For 20 films that contain beryllium, the band gap and surface energy given in the table were obtained from PBEsol calculations performed with the unnamed plane-wave code.

\begin{tabular}{lrrrr}
\hline
crystal & crystal structure & film & band gap (eV) & surface energy (J/m²) \\
\hline
Zn2BeSe2S(11-20) & P3m1 & 3.8 Å & 3.099 & 0.277 \\
ZnBeS2(11-20) & R3m & 7.2 Å & 3.039 & 0.520 \\
Be4CdSe2S3(11-20) & R3m & 5.4 Å & 2.272 & 0.484 \\
BeCdHgSe3(11-20) & P3m1 & 4.1 Å & 2.010 & 0.172 \\
Zn2BeTeSe2(11-20) & P3m1 & 9.9 Å & 1.946 & 0.436 \\
ZnBeTe2(110) & I-42d & 8.3 Å & 1.901 & 0.410 \\
Zn4BeTe2Se3(100) & Imm2 & 8.1 Å & 1.738 & 0.354 \\
Be3CdSeS3(11-20) & R3m & 9.0 Å & 1.667 & 0.235 \\
ZnBe2CdTe3Se(010) & Cm & 6.2 Å & 1.536 & 0.397 \\
BeTe(110) & zinc blende & 9.9 Å & 1.452 & 0.524 \\
BeAg2SnS4(100) & I-4 & 14.1 Å & 1.250 & 0.723 \\
BeInN(001) & Cmce & 5.0 Å & 0.856 & 1.469 \\
BeSnAs2(110) & I-42d & 4.0 Å & 0.685 & 0.704 \\
MgBe2As2(11-20) & P-3m1 & 15.1 Å & 0.599 & 0.815 \\
ZnBeGeSnP4(100) & I-4 & 13.5 Å & 0.160 & 1.074 \\
BeAu(001) & P2\_13 & 4.7 Å & 0.000 & 1.251 \\
BeSnSb2(110) & I-42d & 6.4 Å & 0.000 & 0.702 \\
BeNi(110) & CsCl type & 5.5 Å & 0.000 & 2.611 \\
MnBe3(111) & Cu3Au type & 11.2 Å & 0.000 & 2.776 \\
BeAg2SnSe4(100) & I-4 & 11.8 Å & 0.000 & 0.652 \\
\hline
\end{tabular}

A smaller band gap is mostly found in crystals whose surface energy is higher. This trend does not hold for every pair, however. Of ZnBeS2(11-20) and Be3CdSeS3(11-20), ZnBeS2(11-20) has the higher surface energy (0.520 J/m² against 0.235 J/m²), yet its band gap (3.039 eV) is larger than that of Be3CdSeS3(11-20) (1.667 eV).